# Calculated minimum direct gaps of crystals of space group R32

For 13 crystals of space group R32, the table gives the minimum direct gaps. These are calculated values, obtained with LDA in GPAW. Structures were relaxed with r2SCAN first, and the properties were then calculated on those fixed structures with a different method. The mean atomic mass is not a calculated result. It follows directly from the chemical formula.

```
crystal	minimum direct gap (eV)	mean atomic mass (u)
SrAl2SnO6	0.74	36
ZrIn2PbO6	2.10	62
ZrAl2PbO6	2.75	45
ScInO3	3.05	42
BaZrAl2O6	3.05	38
SrZrAl2O6	3.48	33
SrHfAl2O6	3.69	42
CaHfAl2O6	3.87	37
ScAlO3	4.35	24
Al2PbB2O7	4.48	33
SrAl2B2O7	4.56	23
BaAl2B2O7	4.60	27
SiO2	6.53	20
```

The largest minimum direct gap in the table belongs to SiO2, at 6.53 eV. At the other end, SrAl2SnO6 has the smallest minimum direct gap, at 0.74 eV. The mean atomic mass mostly runs against the minimum direct gap. Crystals whose minimum direct gap is larger generally show a lower mean atomic mass. ScInO3 runs against this trend. Its minimum direct gap is larger than that of SrAl2SnO6 (3.05 eV against 0.74 eV), yet its mean atomic mass is higher (42 u against 36 u).